For 11 crystals of the CdI2 type, the lattice parameter a and density listed here were obtained from calculations with WC, carried out in Quantum ESPRESSO 7.5. The mean atomic mass given in the table is determined by the composition alone and does not derive from the calculations.

```
crystal   a (Å)  mean atomic mass (u)  density (g/cm³)
Ni2Pt    2.6318                   104             14.0
IrTe2    3.9585                   149             10.3
Ni2Pd    2.6066                    75             10.2
PtTe2    4.0692                   150             10.2
CoNi2    2.4502                    59              9.4
FeNi2    2.4699                    58              9.0
HfTe2    3.8893                   145              8.3
PdTe2    4.0605                   121              8.3
NiTe2    3.8552                   105              7.9
SnTe2    4.2902                   125              6.9
BaSi2    4.0446                    64              4.3
```

Crystals with a larger lattice parameter a tend, on the whole, to have a higher mean atomic mass as well. An exception is found in BaSi2 and NiTe2. The lattice parameter a of BaSi2 is larger (4.0446 Å against 3.8552 Å), but its mean atomic mass, at 64 u, is lower than that of NiTe2, at 105 u. PdTe2 and IrTe2 also run counter to the general trend: with 4.0605 Å against 3.9585 Å, PdTe2 has the larger lattice parameter a, while its mean atomic mass (121 u) is lower than that of IrTe2 (149 u). Taking separately the 5 crystals that contain nickel, one obtains a mean lattice parameter a of 2.8027 Å. The remaining crystals give 4.0521 Å. A similar lattice parameter a, 4.0605 Å for PdTe2 and 4.0446 Å for BaSi2, is accompanied here by a distinct difference in mean atomic mass, 121 u as compared with 64 u.